Calculated defect formation energy and gap between filled and empty levels for point defects in crystals that contain barium

For 7 point defects in crystals that contain barium, the defect formation energy and gap between filled and empty levels were calculated with PBEsol, using ABINIT 10.8.3, and are collected in the following table.

| crystal | crystal structure | defect | defect formation energy (eV) | gap between filled and empty levels (eV) |
|---|---|---|---|---|
| BaB2S4 | Cc | B interstitial, cell of 29 atoms | 2.57 | 0.54 |
| BaPbF6 | R-3m | F vacancy, +1.6% biaxial strain in the (0001) plane, cell of 23 atoms | 2.82 | 0.20 |
| Ba3Si4 | P4_2/mnm | Si vacancy (3-fold site), cell of 27 atoms | 0.10 | 0.02 |
| BaZr2PbO6 | Amm2 | O vacancy (site 4 of 4), cell of 29 atoms | 4.80 | 1.49 |
| Ba3Si6N4O9 | P3 | O vacancy (site 1 of 3), cell of 43 atoms | 5.56 | 4.30 |
| Ba2ZnO3 | C2/c | O vacancy (site 3 of 4), cell of 23 atoms | 4.18 | 1.47 |
| Ba3ZrSn2O9 | P4/mmm | Li interstitial, cell of 31 atoms | 0.94 | 0.00 |

Of all crystals listed, the O vacancy in Ba3Si6N4O9 has the highest defect formation energy, at 5.56 eV, and the Si vacancy in Ba3Si4 the lowest, at 0.10 eV. Where the gap between filled and empty levels is larger, the defect formation energy is mostly higher too.

Against this tendency, the B interstitial in BaB2S4 has a larger gap between filled and empty levels than the F vacancy in BaPbF6 (0.54 eV against 0.20 eV) and still a lower defect formation energy (2.57 eV against 2.82 eV). The mean defect formation energy is 3.87 eV among the 4 crystals that contain oxygen and 1.83 eV among the others. All defects are neutral, and the energies given are for atoms exchanged with the pure elements.